### Results table: formation energy, mean nearest-neighbour distance, maximum zone-centre phonon frequency without LO shift and density of crystals that contain sulfur

Below are 10 crystals that contain sulfur with their formation energy, mean nearest-neighbour distance, maximum zone-centre phonon frequency without LO shift and density, as calculated using MACE 0.3.16 with MACE-MPA-0.

```
crystal             formation energy (eV/atom)  mean nearest-neighbour distance (Å)  max. phonon at Γ, no LO shift (cm⁻¹)  density (g/cm³)
HgSnS2 (R-3m)                            -0.20                                2.842                                   166             6.92
ScInAu2S4 (P222_1)                       -0.63                                2.383                                   347             5.56
Ge3SeS2 (P-3m1)                          -0.20                                2.747                                   235             4.74
Mn4CdP4S (I4/mmm)                        -0.04                                2.376                                   369             4.54
CdZnS2 (P3m1)                            -0.70                                2.421                                   304             4.34
Al2GaInS6 (P-3m1)                        -0.70                                2.416                                   453             3.55
LiNbS3 (R3c)                             -0.88                                2.363                                   415             3.32
CaMnS3 (P6_3mc)                          -1.00                                2.438                                   349             3.15
Mg6ZnS7 (R-3m)                           -1.29                                2.593                                   397             2.94
Li8SO3 (P-42m)                           -1.48                                1.861                                   764             1.27
```

- The largest mean nearest-neighbour distance in the table belongs to HgSnS2 (2.842 Å), the smallest to Li8SO3 (1.861 Å).
- Where maximum zone-centre phonon frequency without LO shift is higher, mean nearest-neighbour distance is usually smaller.
- One exception: Mg6ZnS7 has the higher maximum zone-centre phonon frequency without LO shift (397 cm⁻¹ against 347 cm⁻¹ for ScInAu2S4), yet its mean nearest-neighbour distance (2.593 Å) is larger than that of ScInAu2S4 (2.383 Å).

Not all of these crystals are known to be makeable. Calculations of this kind do not settle the question, and some exist only on paper.